Here we give the change in volume per atom, distance to the site's neighbours and substitution energy of 11 point defects in crystals that contain silicon. The values come from PET-OMAD-S calculations in UPET.

```json
[
  {"crystal": "Pt2Si", "crystal structure": "P31m", "defect": "Sb-doped, cell of 27 atoms", "change in volume (%)": 3.0, "mean distance to neighbours (Å)": 2.6430, "substitution energy (eV)": 2.2},
  {"crystal": "Nb4FeSi", "crystal structure": "P4/mcc", "defect": "Sn-doped, cell of 24 atoms", "change in volume (%)": 2.9, "mean distance to neighbours (Å)": 2.7619, "substitution energy (eV)": 2.0},
  {"crystal": "Co3NiSi8", "crystal structure": "Pm-3m", "defect": "Sn-doped, cell of 24 atoms", "change in volume (%)": 3.3, "mean distance to neighbours (Å)": 2.4223, "substitution energy (eV)": 1.6},
  {"crystal": "BaSrSi4", "crystal structure": "P2/m", "defect": "Rb-doped, cell of 24 atoms", "change in volume (%)": 0.8, "mean distance to neighbours (Å)": 3.2597, "substitution energy (eV)": 1.5},
  {"crystal": "HfSiC2", "crystal structure": "R3m", "defect": "Ga-doped, cell of 48 atoms", "change in volume (%)": 0.6, "mean distance to neighbours (Å)": 2.1073, "substitution energy (eV)": 1.4},
  {"crystal": "Si5Ge3C2", "crystal structure": "R3m", "defect": "Sb-doped, cell of 30 atoms", "change in volume (%)": 2.0, "mean distance to neighbours (Å)": 2.5594, "substitution energy (eV)": 1.3},
  {"crystal": "V3Si", "crystal structure": "Pm-3n", "defect": "Sb-doped, cell of 32 atoms", "change in volume (%)": 2.0, "mean distance to neighbours (Å)": 2.6917, "substitution energy (eV)": 1.2},
  {"crystal": "PtSi", "crystal structure": "Pnma", "defect": "Sn-doped, cell of 32 atoms", "change in volume (%)": 1.9, "mean distance to neighbours (Å)": 2.7353, "substitution energy (eV)": 0.8},
  {"crystal": "TiSi2", "crystal structure": "Cmcm", "defect": "Nb-doped, cell of 30 atoms", "change in volume (%)": 0.5, "mean distance to neighbours (Å)": 2.6740, "substitution energy (eV)": 0.4},
  {"crystal": "Y5Si3", "crystal structure": "P6_3/mcm", "defect": "Zr-doped, cell of 32 atoms", "change in volume (%)": -1.5, "mean distance to neighbours (Å)": 2.9488, "substitution energy (eV)": 0.1},
  {"crystal": "Si4SnC5", "crystal structure": "R3m", "defect": "N-doped, cell of 30 atoms", "change in volume (%)": -0.4, "mean distance to neighbours (Å)": 1.9495, "substitution energy (eV)": -1.0}
]
```

Sn-doped Co3NiSi8 has the largest change in volume per atom in the table, 3.3 %. Zr-doped Y5Si3 has the smallest, -1.5 %. As a rule, the change in volume per atom is larger where the substitution energy is higher. The rule does not always hold. Sb-doped V3Si and Rb-doped BaSrSi4 are a counterexample. With 1.5 eV against 1.2 eV, Rb-doped BaSrSi4 has the higher substitution energy. But its change in volume per atom is smaller: 0.8 %, against 2.0 % for Sb-doped V3Si. These are neutral defects. The energies are given for atoms exchanged with the pure elements.